Table of lattice parameter a, elastic constant C44 and Young's modulus for a set of crystals of space group P312

For 15 crystals of space group P312, the lattice parameter a, elastic constant C44 and Young's modulus have been calculated with SevenNet-l3i5, using SevenNet. The results are collected in the table below.

```
crystal,a (Å),C44 (GPa),Young's modulus (GPa)
GaBiTeO6,5.23,62,147.87
LaTiAsO6,5.09,50,140.64
LaTiBiO6,5.43,46,113.97
TaAl10W,4.92,45,106.21
NbAl10W,4.93,43,99.24
CrAl10W,4.89,40,103.51
Al10WMo,4.92,37,94.05
SrMnTeO6,5.15,34,107.96
SrMnWO6,5.14,32,104.18
BaNaVF6,5.73,27,45.29
Mn3Zn2CdTe6,7.23,8,28.26
MnZnTe2,7.17,7,26.55
MnCdTe2,7.39,7,28.59
LiNiBrO6,4.82,7,61.94
Mn3ZnCd2Te6,7.33,6,20.03
```

On the whole, elastic constant C44 and Young's modulus move in the same direction across the table, although individual crystals depart from this. The comparison of NbAl10W with SrMnTeO6 runs against this tendency. Although the elastic constant C44 of NbAl10W is higher, at 43 GPa compared with 34 GPa, its Young's modulus of 99.24 GPa is lower than the 107.96 GPa of SrMnTeO6. Another exception concerns Al10WMo and SrMnWO6. With an elastic constant C44 of 37 GPa, Al10WMo exceeds SrMnWO6 (32 GPa) in this respect, but its Young's modulus (94.05 GPa) is lower than that of SrMnWO6 (104.18 GPa). A distinction can be drawn between the 3 crystals that contain zinc, with a mean Young's modulus of 24.95 GPa, and the rest, with 96.12 GPa. The values of Young's modulus are bounded by those of GaBiTeO6 and Mn3ZnCd2Te6, at 147.87 GPa and 20.03 GPa respectively.